# Films that contain tungsten: work function and density of states near the Fermi level

The table lists work function and density of states near the Fermi level for 12 films that contain tungsten. We compute every value with RPBE, running SIESTA. Before these calculations, we relax the crystal structures with a different method, PBEsol.

```
crystal        crystal structure                     film  work function (eV)  DOS within 0.2 eV of the Fermi level (states/eV per atom)
W2MoSi6(100)                C2/m                   15.6 Å                4.35                                                      0.312
WGe2(110)                 I4/mmm                   11.7 Å                4.03                                                      0.582
WSnO4(100)                  Cmmm                    6.8 Å                4.79                                                      0.227
WMoSi3Ge(010)               Amm2                    6.8 Å                4.03                                                      0.638
W3Si4Ge2(100)               C2/m                   17.9 Å                4.43                                                      0.271
CoW2B2(100)                 Immm                    9.5 Å                4.39                                                      0.465
W3Si4As2(001)                  –  12 Å, As at the surface                4.68                                                      0.684
W2C(010)                    Pbcn                   12.1 Å                3.78                                                      0.531
WMoSi4(100)                 C2/m                   15.6 Å                4.35                                                      0.274
WSi2(001)                      –  12 Å, Si at the surface                4.34                                                      0.494
RuWO4(100)                  Cmmm                   10.1 Å                5.36                                                      0.614
W3Mo2(010)                  Fmmm                    6.7 Å                4.41                                                      0.937
```

Knowing the work function of a crystal here tells us little about its density of states near the Fermi level. RuWO4(100) has the largest work function in the table, 5.36 eV, and W2C(010) has the smallest, 3.78 eV.